Here we list volume per atom and density of states near the Fermi level for 10 crystals that contain tin. The calculations used PBE and were run in VASP 6.6.1. Unlike the other values, the mean atomic mass does not come from the calculations. It is fixed by the formula.

```
crystal	mean atomic mass (u)	volume per atom (Å³)	DOS within 0.2 eV of the Fermi level (states/eV per atom)
Si4Sn (C2/m)	46.2	21.53	0.201
Li4SiSnSb4 (Amm2)	66.2	24.63	0.290
Ge7Sn (Pmm2)	78.4	25.35	0.043
Zn3Sn (I4/mmm)	78.7	18.67	0.393
LiSnTeSe (R3m)	83.1	25.26	0.331
Au2PtSnO4 (P-3m1)	96.5	15.50	0.330
In4Sn (C2/m)	115.6	27.58	0.462
TiWSnTe6 (Cm)	124.0	29.45	0.506
SnBi (Cmce)	163.8	30.24	0.556
SnPbBi2 (P3m1)	186.0	38.71	0.291
```

The volume per atom is largest for SnPbBi2 and smallest for Au2PtSnO4. The values are 38.71 Å³ and 15.50 Å³. In most cases, the volume per atom is larger where the mean atomic mass is higher. This is a tendency, not a rule. Compare Au2PtSnO4 and Li4SiSnSb4. Au2PtSnO4 has the higher mean atomic mass, 96.5 u against 66.2 u. But its volume per atom is smaller, 15.50 Å³ against 24.63 Å³.